## Poisson's ratio, Young's modulus, longitudinal speed of sound and Debye temperature for a set of crystals that contain palladium

For 17 crystals that contain palladium I calculated the Poisson's ratio, Young's modulus, longitudinal speed of sound and Debye temperature with MACE-MPA-0, running the calculations in MACE 0.3.16. The table lists the results.

```
crystal	structure	Poisson's ratio	Young's modulus (GPa)	longitudinal speed of sound (km/s)	elastic Debye temperature (K)
Fe2Ni9Pd	Cmmm	0.305	236	5.994	467.71
ScPdSi	P-62m	0.270	168	5.920	432.04
Fe3CoNi5Pd3	Pmm2	0.295	228	5.702	440.66
Co4AgPd3	R-3m	0.311	186	5.072	369.58
Co2PdPt	P2_1/m	0.323	222	4.988	357.30
FePdAs2Se2	P2_1	0.263	149	4.964	358.87
ThHf3Pd12	P-3m1	0.319	192	4.663	312.51
PdPtSiGe	Pc	0.342	136	4.461	291.54
NiPd3Ge4	Cc	0.345	108	4.391	284.61
Cu2PdPtO4	P2/m	0.387	81	4.209	269.96
Ni2PdSn4	P1	0.320	103	4.132	264.36
AgPd3	Cu3Au type	0.348	116	4.085	261.84
AgPd	P4/mmm	0.344	99	3.815	243.77
Cu2AuPdSn2	P4/nmm	0.381	63	3.402	191.52
PdPt3Te8	R-3	0.341	67	3.313	185.70
AgAuPdSn	Pmn2_1	0.413	49	3.127	154.39
Ag4Hg4Pd	I4/mmm	0.415	35	2.588	123.38
```

As a rule, the Debye temperature is higher where the longitudinal speed of sound is higher, though not in every case. Against this tendency, the Debye temperature of ScPdSi (432.04 K) is lower than that of Fe3CoNi5Pd3 (440.66 K), although ScPdSi has a higher longitudinal speed of sound (5.920 km/s against 5.702 km/s).